Calculated lattice parameter c, formation energy and density of states near the Fermi level of crystals of space group C2/m that contain silver

We calculate the lattice parameter c, formation energy and density of states near the Fermi level of 6 crystals of space group C2/m that contain silver with WC, using SIESTA, and collect the results in the table below.

| crystal | c (Å) | formation energy (eV/atom) | DOS within 0.2 eV of the Fermi level (states/eV per atom) |
|---|---|---|---|
| Ag3Mo5 | 6.3657 | 0.51 | 0.9 |
| Al3Ag | 4.9226 | −0.03 | 0.4 |
| Ag3W5 | 6.2774 | 0.63 | 0.7 |
| Nb5Ag3 | 6.4043 | 0.30 | 0.9 |
| In2AgAu3 | 5.7326 | −0.07 | 0.3 |
| Ta5Ag3 | 6.3950 | 0.38 | 0.8 |

As a rule, where the lattice parameter c is larger, the density of states near the Fermi level is higher too. One departure is seen for In2AgAu3, whose lattice parameter c of 5.7326 Å is larger than the 4.9226 Å of Al3Ag, while its density of states near the Fermi level of 0.3 states/eV per atom is lower than the 0.4 states/eV per atom of Al3Ag.